**A survey of crystals that contain gold: computed band gap, density and effective electron mass**

For 8 crystals that contain gold, the band gap, density and effective electron mass listed in the table are results of calculations carried out with CP2K at the PBE level.

```
crystal           band gap (eV)  density (g/cm³)  electron mass (mₑ)
ScAuO3 (C2/c)              1.02             7.21                1.22
CsAu3AsCl (P3m1)           0.56             6.93                0.19
HfAu2S3 (Cc)               2.07             6.68                1.36
CsAu3PCl (P3m1)            0.54             6.67                0.16
CsRbAu2 (P4/mmm)           0.73             6.32                0.28
Au2SnS3 (Cc)               1.00             5.11                0.66
AuAsP2O7 (C2)              2.01             4.98                1.52
K6InAuS4 (R-3)             0.85             2.66                1.62
```

Of the crystals in the table, K6InAuS4 has the largest effective electron mass, at 1.62 mₑ, while CsAu3PCl has the smallest, at 0.16 mₑ. Taken together, the entries show the band gap growing with the effective electron mass in most cases, so that a larger effective electron mass mostly goes with a larger band gap. One departure from the trend concerns K6InAuS4 and ScAuO3. Although the effective electron mass of K6InAuS4 is larger, at 1.62 mₑ compared with 1.22 mₑ, its band gap is smaller, 0.85 eV against 1.02 eV. For the 3 crystals that contain caesium, the mean effective electron mass comes to 0.21 mₑ, and for the remaining crystals to 1.28 mₑ.